# Computed maximum atomic spin moment and gap between filled and empty levels across point defects in crystals that contain nitrogen

We report the maximum atomic spin moment and gap between filled and empty levels of 8 point defects in crystals that contain nitrogen. The values were obtained from PBE+D3(BJ) calculations in CP2K. Before these calculations, the structures were relaxed with PBEsol, which is a different method.

```
crystal     crystal structure                                      defect  max. spin moment of an atom (μB)  gap between filled and empty levels (eV)
GaInN2                   P3m1                In vacancy, cell of 35 atoms                             0.824                                      0.22
Si5GeN8                    Pm                   C-doped, cell of 28 atoms                             0.801                                      0.80
Si3N4                  P6_3/m                                     3.12% C                             0.772                                      1.21
InAlN2                     Cm  In vacancy (site 1 of 3), cell of 35 atoms                             0.725                                      0.14
Mg3NF3                  Pm-3m            N interstitial, cell of 29 atoms                             0.487                                      0.00
Al2Ga2InN5                 Cm                                       10% C                             0.424                                      0.00
Al2GaIn3N6                 Cm                   C-doped, cell of 48 atoms                             0.410                                      0.00
Al2GaN3                  P3m1                  Hg-doped, cell of 24 atoms                             0.323                                      0.00
```

On the whole, the maximum atomic spin moment and the gap between filled and empty levels rise together, with a larger maximum atomic spin moment mostly matching a larger gap between filled and empty levels. The tendency does not hold for the In vacancy in GaInN2 and Si3N4 with 3.12% C. Although the In vacancy in GaInN2 has a larger maximum atomic spin moment, 0.824 μB compared with 0.772 μB, its gap between filled and empty levels of 0.22 eV is smaller than the 1.21 eV of Si3N4 with 3.12% C. A mean gap between filled and empty levels of 0.04 eV is found for the 4 crystals that contain aluminium, while the other crystals average 0.56 eV.